The following table reports calculated electronic permittivity, density, maximum zone-centre phonon frequency without LO shift and static permittivity for 9 crystals that contain nitrogen, obtained with PBEsol in Quantum ESPRESSO 7.5.

| crystal | structure | electronic relative permittivity | density (g/cm³) | max. phonon at Γ, no LO shift (cm⁻¹) | static relative permittivity |
|---|---|---|---|---|---|
| Y3Al2InN6 | P31m | 6.68 | 4.86 | 681.05 | 13.0 |
| Al2GaN3 | P3m1 | 5.00 | 4.25 | 774.31 | 9.1 |
| SrCaNF | R3m | 4.60 | 3.99 | 452.96 | 21.9 |
| ScAl3N4 | P-43m | 5.38 | 3.32 | 704.80 | 9.8 |
| CsN3 | P4/mmm | 2.71 | 3.30 | 2128.71 | 7.0 |
| KTeCN | Pbcm | 3.91 | 3.24 | 2046.53 | 7.8 |
| AlBPN | R3m | 7.30 | 3.00 | 858.88 | 9.9 |
| Li2GeN2 | I4/mmm | 4.37 | 2.65 | 952.47 | 6.4 |
| KNO2 | Cm | 2.11 | 1.93 | 1327.92 | 4.4 |

The highest static permittivity in the table belongs to SrCaNF (21.9) and the lowest static permittivity to KNO2 (4.4). The maximum zone-centre phonon frequency without LO shift and the static permittivity are inversely correlated: where the maximum zone-centre phonon frequency without LO shift is higher, the static permittivity is usually lower. This trend is not without exceptions. CsN3 has a higher maximum zone-centre phonon frequency without LO shift than KNO2 (2128.71 cm⁻¹ against 1327.92 cm⁻¹), yet its static permittivity is higher (7.0 against 4.4).